### Computed maximum shift of a host atom and outward shift of the neighbours of selected point defects in crystals that contain phosphorus

I calculated the maximum shift of a host atom and outward shift of the neighbours for 7 point defects in crystals that contain phosphorus with PBE, using GPAW 26.7.0, and list the results below.

| crystal | crystal structure | defect | max. shift of a host atom (Å) | mean outward shift of neighbours (Å) |
|---|---|---|---|---|
| Ca3PI3 | Pm-3m | I-on-P antisite, cell of 28 atoms | 0.37 | 0.4 |
| Al8As5P3 | Cm | As-on-Al antisite (site 1 of 8), cell of 32 atoms | 0.17 | 0.1 |
| LiHgP | R3m | Li vacancy, +3% biaxial strain in the (111) plane, cell of 23 atoms | 0.10 | 0.0 |
| Sc2PBr3 | P4/mmm | Br vacancy (4-fold site), cell of 23 atoms | 0.05 | 0.0 |
| TaNbP2 | Imm2 | Nb vacancy, cell of 35 atoms | 0.07 | 0.0 |
| InP | zinc blende | P vacancy, cell of 31 atoms | 0.21 | -0.2 |
| Al2SbP | R3m | Al vacancy (next to 1 P and 3 Sb), cell of 27 atoms | 0.44 | -0.3 |

At the top end of maximum shift of a host atom is the Al vacancy in Al2SbP with 0.44 Å. At the bottom end is the Br vacancy in Sc2PBr3 with 0.05 Å. I see no clear relation between maximum shift of a host atom and outward shift of the neighbours in this table.